For 11 point defects in crystals that contain antimony, the distance to the site's neighbours, change in volume per atom and substitution energy were calculated with PET-OMat-S+D3(BJ) in UPET and are given in the table.

| crystal | crystal structure | defect | mean distance to neighbours (Å) | change in volume (%) | substitution energy (eV) |
|---|---|---|---|---|---|
| SbAs3Te6 | P2_1/m | Pb-doped, cell of 40 atoms | 3.1155 | 0.467 | -0.27 |
| CaLiSb | P4/nmm | Bi-doped, +1% biaxial strain in the (001) plane, cell of 24 atoms | 3.0693 | 0.536 | 0.44 |
| Sb2S3 | Pnma | Bi-doped, cell of 40 atoms | 2.9793 | 1.896 | 1.99 |
| In6SbAs2P3 | P3m1 | Te-doped, cell of 36 atoms | 2.8858 | 1.732 | 0.03 |
| Sb2Te2Se | R-3m | Pb-doped, cell of 35 atoms | 3.0947 | -0.288 | -0.44 |
| AlIn5Sb2P4 | P3m1 | S-doped, cell of 36 atoms | 2.6045 | -1.385 | -1.30 |
| AlSb | Pa-3 | Cd-doped, cell of 32 atoms | 2.8034 | 0.656 | 0.14 |
| Sb2Te2S | R3m | Bi-doped, cell of 35 atoms | 3.1333 | -0.504 | 1.01 |
| BiSbSe3 | R3m | Pb-doped, cell of 35 atoms | 3.0306 | 0.407 | -0.41 |
| La2AgIrSb2 | R3m | Pb-doped, cell of 24 atoms | 3.2124 | 3.354 | 1.55 |
| SbTe | P-3m1 | S-doped, cell of 48 atoms | 3.0265 | -0.750 | -0.17 |

Among these crystals, the substitution energy is highest for Bi-doped Sb2S3 (1.99 eV) and lowest for S-doped AlIn5Sb2P4 (-1.30 eV). Most crystals with a higher substitution energy also show a larger change in volume per atom. Compared with Pb-doped SbAs3Te6, Bi-doped Sb2Te2S goes against the tendency. Its substitution energy is higher (1.01 eV against -0.27 eV), but its change in volume per atom is smaller (-0.504 % against 0.467 %). The defects are neutral. For their energies, atoms are taken from or given to the pure elements.